# Ionisation energy, electron affinity and band gap for a set of films that contain aluminium

In the table below, 8 films that contain aluminium are listed together with their ionisation energy, electron affinity and band gap, which were calculated with PBE using GPAW 26.7.0. All calculations were performed on structures previously relaxed with PBEsol.

| crystal | crystal structure | film | ionisation energy (eV) | electron affinity (eV) | band gap (eV) |
|---|---|---|---|---|---|
| Al4GaAs5(100) | I-4 | 9.0 Å | 4.788 | 4.2 | 0.56 |
| InAlN2(11-20) | R3m | 8.2 Å | 5.104 | 4.2 | 0.86 |
| AlAs(110) | zinc blende | 6.0 Å | 5.216 | 5.0 | 0.26 |
| Al3AsP2(010) | Imm2 | 11.8 Å | 5.383 | 4.3 | 1.04 |
| AlGaInP3(11-20) | P3m1 | 5.9 Å | 5.389 | 4.8 | 0.59 |
| Al3GaP4(010) | Cm | 9.6 Å | 5.725 | 4.0 | 1.76 |
| AlP(110) | zinc blende | 3.9 Å | 5.888 | 3.6 | 2.29 |
| Al2O3(11-20) | R-3 | 9.6 Å | 7.298 | 3.5 | 3.77 |

The largest band gap in the table is found for Al2O3(11-20) (3.77 eV), the smallest for AlAs(110) (0.26 eV). A larger electron affinity tends to go with a smaller band gap in this table. This does not hold for Al3AsP2(010) and Al4GaAs5(100). The electron affinity of Al3AsP2(010) is larger (4.3 eV against 4.2 eV), but its band gap is larger (1.04 eV against 0.56 eV).